# The volume per atom and density of crystals that contain tin

For this exercise, the volume per atom and density of 14 crystals that contain tin were calculated with PBE, using VASP, and collected in the table below. The column for mean atomic mass did not come from the calculations. It was worked out from the formula. With PBE, calculated volumes are usually a little too large, so the densities came out slightly low.

<table>
<tr><th>crystal</th><th>mean atomic mass (u)</th><th>volume per atom (Å³)</th><th>density (g/cm³)</th></tr>
<tr><td>RbPrSn (P1)</td><td>115.0</td><td>37.15</td><td>5.14</td></tr>
<tr><td>GeSn5 (P-3m1)</td><td>111.0</td><td>26.73</td><td>6.90</td></tr>
<tr><td>CuSn2 (I4/mmm)</td><td>100.3</td><td>22.19</td><td>7.51</td></tr>
<tr><td>Si2Sn5 (I4/mmm)</td><td>92.8</td><td>25.11</td><td>6.14</td></tr>
<tr><td>Sn3Se2S (P1)</td><td>91.0</td><td>27.95</td><td>5.41</td></tr>
<tr><td>TiGeSn2Se6 (Fm-3m)</td><td>83.2</td><td>25.45</td><td>5.43</td></tr>
<tr><td>Mn2Sn (R-3m)</td><td>76.2</td><td>17.95</td><td>7.05</td></tr>
<tr><td>Zn3SnO (Pmma)</td><td>66.2</td><td>18.35</td><td>5.99</td></tr>
<tr><td>Sr4SnN4 (P-1)</td><td>58.4</td><td>19.83</td><td>4.89</td></tr>
<tr><td>SnF2 (P2_12_12_1)</td><td>52.2</td><td>19.16</td><td>4.53</td></tr>
<tr><td>Zn3SnO3 (P-6m2)</td><td>51.8</td><td>15.45</td><td>5.57</td></tr>
<tr><td>SnTeO4 (I422)</td><td>51.7</td><td>12.30</td><td>6.98</td></tr>
<tr><td>Si6Sn (P6/m)</td><td>41.0</td><td>17.27</td><td>3.94</td></tr>
<tr><td>SnH2 (P4/mmm)</td><td>40.2</td><td>11.88</td><td>5.62</td></tr>
</table>

The largest volume per atom in the table belonged to RbPrSn, at 37.15 Å³, while SnH2 had the smallest volume per atom, at 11.88 Å³. When the crystals were compared by mean atomic mass and by volume per atom, a higher mean atomic mass was mostly matched by a larger volume per atom. For CuSn2 compared with Sn3Se2S, the tendency was reversed. The mean atomic mass was 100.3 u against 91.0 u, while the volume per atom was 22.19 Å³ against 27.95 Å³, so CuSn2 had the higher mean atomic mass and still the smaller volume per atom. For the 3 entries that contain oxygen, the mean volume per atom came to 15.37 Å³, whereas the other entries gave 22.79 Å³.